### Calculated density and mean nearest-neighbour distance of crystals that contain tin

We calculated the density and mean nearest-neighbour distance of 11 crystals that contain tin using MACE-MPA-0 as implemented in MACE 0.3.16, and the results are collected in the following table. Unlike the other columns, the mean atomic mass was obtained from the formula rather than from the calculations.

| crystal | mean atomic mass (u) | density (g/cm³) | mean nearest-neighbour distance (Å) |
|---|---|---|---|
| InHgSnO4 (Pmc2_1) | 71.16 | 8.11 | 2.1277 |
| SiGe5Sn2Pb2 (C2) | 104.31 | 6.09 | 2.5569 |
| In2Au2SnSb (Amm2) | 144.01 | 9.25 | 2.9084 |
| Cs2MnSnTe4 (Fddd) | 118.73 | 4.43 | 3.0965 |
| SiSnSe4 (P2) | 77.11 | 4.30 | 2.3821 |
| Li4SnO4 (I4/m) | 23.39 | 3.37 | 1.9842 |
| Li8Cd4PdSn3 (Pm-3m) | 60.48 | 5.57 | 2.8020 |
| Ni2Pd4Sn3 (Amm2) | 99.91 | 10.14 | 2.6338 |
| Si7Ge3Sn4 (R3m) | 63.52 | 4.24 | 2.4872 |
| Mg2GeSnO6 (Cc) | 33.59 | 4.23 | 1.8866 |
| Sn2Pb3Se5 (R-3m) | 125.39 | 7.14 | 3.0631 |

Of all entries, Ni2Pd4Sn3 shows the highest density, 10.14 g/cm³, and Li4SnO4 the lowest, 3.37 g/cm³. In general, a higher density goes along with a higher mean atomic mass in this set. For InHgSnO4 and Cs2MnSnTe4 the tendency does not hold. With 8.11 g/cm³, the density of InHgSnO4 is higher than the 4.43 g/cm³ of Cs2MnSnTe4, yet its mean atomic mass, 71.16 u, is lower than 118.73 u. That Cs2MnSnTe4 is less dense than InHgSnO4 even though its atoms are heavier is explained by the space they occupy, namely 44.5 Å³ per atom against 14.6 Å³ for InHgSnO4.